# Band gaps for a set of crystals that contain hafnium

The band gaps of 8 crystals that contain hafnium were obtained from r2SCAN calculations run in VASP 6.6.1, and the results are tabulated here. The crystal structures had been relaxed with PBE+D3(BJ) before these calculations. The mean atomic mass was obtained from the formula of each crystal, not from the calculations.

| crystal | structure | mean atomic mass (u) | band gap (eV) |
|---|---|---|---|
| ZrHfS4 | P-3m1 | 66 | 0.97 |
| ZrHfSe2S2 | Pm | 82 | 0.70 |
| Hf2TiSnS8 | Cm | 65 | 0.59 |
| ZrHf2Se6 | P-3m1 | 102 | 0.45 |
| ZrHf2SnS8 | P2/m | 69 | 0.26 |
| HfTeSe | P3m1 | 128 | 0.00 |
| ZrHfTe3Se | P3m1 | 122 | 0.00 |
| Hf2Pt3Se10 | P-3m1 | 115 | 0.00 |

In most cases, a higher mean atomic mass went with a smaller band gap. One counterexample was ZrHfS4, whose mean atomic mass of 66 u was higher than that of Hf2TiSnS8, at 65 u. Its band gap, 0.97 eV, was nevertheless larger than the 0.59 eV found for Hf2TiSnS8. A mean band gap of 0.63 eV was found for the 4 crystals that contain sulfur, compared with 0.11 eV for the remaining ones.